In this table you will find 7 crystals that contain vanadium. I computed their net spin moment per atom, volume per atom and formation energy with PBE, running VASP.

\begin{tabular}{lrrrr}
\hline
crystal & structure & net moment per atom (μB) & volume per atom (Å³) & formation energy (eV/atom) \\
\hline
TaNb2VO8 & Cmmm & 0.277 & 11.64 & -2.60 \\
ScV2IN2 & P-6m2 & 0.095 & 14.18 & -0.71 \\
Hf2V3Si & P6\_3/mmc & 0.000 & 16.15 & -0.31 \\
V6Ni7Si2 & Fd-3m & 0.093 & 12.15 & -0.16 \\
VCo2Pd & R-3m & 0.220 & 12.31 & -0.14 \\
Ca3VAl5 & P6\_3/mmc & 0.000 & 22.67 & -0.07 \\
V2Co21C6 & Fm-3m & 0.592 & 9.40 & 0.01 \\
\hline
\end{tabular}

If I compare two crystals from the table, the one with the larger net spin moment per atom more often than not has the smaller volume per atom. Not every pair fits. For ScV2IN2 and V6Ni7Si2 the net spin moment per atom is 0.095 μB and 0.093 μB, the volume per atom 14.18 Å³ and 12.15 Å³, so ScV2IN2 has the larger volume per atom in spite of its larger net spin moment per atom.